### Surface energy and mean nearest-neighbour distance of films with (010) faces

The table below lists the surface energy and mean nearest-neighbour distance of 11 films with (010) faces, calculated with PET-OMAD-S in UPET.

```
crystal        crystal structure    film  surface energy (J/m²)  mean nearest-neighbour distance (Å)
WMo(010)                    Pmm2  20.0 Å                  3.250                                2.688
Cd3SeS2(010)                Imm2  18.8 Å                  0.419                                2.514
In3As2P(010)                Imm2   6.3 Å                  0.571                                2.580
Nb2S5(010)                  Pmmn  15.1 Å                  0.548                                2.269
HfTi3N2(010)                Amm2   6.9 Å                  2.097                                2.058
NbWMo(010)                  Fmm2   6.7 Å                  2.944                                2.695
PtI2(010)                 P2_1/c   8.5 Å                  0.337                                2.599
Cu2GeS3(010)                  Cc   5.6 Å                  0.433                                2.220
SnPb5Se6(010)               C2/m   6.4 Å                  0.585                                2.912
TiTaSi4(010)                Amm2   3.6 Å                  2.156                                2.481
PdPtSi2(010)              Pmc2_1  18.0 Å                  2.120                                2.405
```

Knowing the mean nearest-neighbour distance of a crystal in this table tells us little about its surface energy. For the 3 crystals that contain sulfur, the mean surface energy comes to 0.467 J/m². For all other crystals it is 1.758 J/m². A similar mean nearest-neighbour distance does not imply a similar surface energy. For Cd3SeS2(010) and TiTaSi4(010) the mean nearest-neighbour distances are 2.514 Å and 2.481 Å, whereas the surface energies are 0.419 J/m² and 2.156 J/m².